## Results for crystals of the Cu3Au type: lattice parameter a, density and Fermi velocity

For 8 crystals of the Cu3Au type, the lattice parameter a, density and Fermi velocity were calculated with PW91, using VASP 6.6.1, and the results are collected in the table. The mean atomic mass is given for reference and is obtained from the formula alone.

```
crystal  a (Å)  mean atomic mass (u)  density (g/cm³)  mean Fermi velocity (×10⁵ m/s)
Pt3Sn     4.07                 176.0           17.329                           2.991
FePt3     3.92                 160.3           17.710                           2.980
TaRh3     3.90                 122.4           13.749                           5.077
ZrRh3     3.96                 100.0           10.703                           4.255
CrRh3     3.79                  90.2           11.021                           4.670
VRh3      3.80                  89.9           10.847                           4.644
Ni3Ge     3.58                  62.2            8.987                           1.583
Ni3Si     3.51                  51.0            7.838                           1.621
```

In the lattice parameter a column, the top value is found for Pt3Sn and the bottom value for Ni3Si, 4.07 Å and 3.51 Å respectively. As a rule, where the lattice parameter a is larger, the mean atomic mass is higher too. The tendency does not hold for ZrRh3 compared with FePt3. With 3.96 Å its lattice parameter a is larger than the 3.92 Å of FePt3, while its mean atomic mass of 100.0 u is lower than 160.3 u.